**Crystals of space group Cm that contain nitrogen compared by mean nearest-neighbour distance, density and band gap**

Listed below are 10 crystals of space group Cm that contain nitrogen together with their mean nearest-neighbour distance, density and band gap, as calculated in the unnamed plane-wave code at the r2SCAN level.

```
crystal    mean nearest-neighbour distance (Å)  density (g/cm³)  band gap (eV)
TiW2CN2                                 2.1521           12.568            0.0
WMo3N4                                  2.1515           10.853            0.0
Ta3Nb4VN8                               2.1865           10.581            0.0
Zr2HfN3                                 2.2723            9.365            0.0
Ga5InN6                                 1.9557            6.305            1.6
Ga6AsN5                                 1.9918            6.027            0.0
Ga3BSb3N                                2.1423            5.680            0.0
InAlN2                                  1.9579            5.500            1.6
Ti3CrCN3                                2.0782            5.477            0.0
Ga6PN5                                  1.8009            5.475            0.8
```

As a general trend, a crystal with a larger mean nearest-neighbour distance tends to have a smaller band gap. The trend does not hold for InAlN2 and Ga6PN5. Although the mean nearest-neighbour distance of InAlN2 is larger (1.9579 Å against 1.8009 Å), its band gap of 1.6 eV is larger than the 0.8 eV of Ga6PN5. Of the crystals listed, Zr2HfN3 has the largest mean nearest-neighbour distance (2.2723 Å) and Ga6PN5 the smallest (1.8009 Å).

Bear in mind that such calculations say nothing about whether each of these crystals can be made. Some are known only on paper.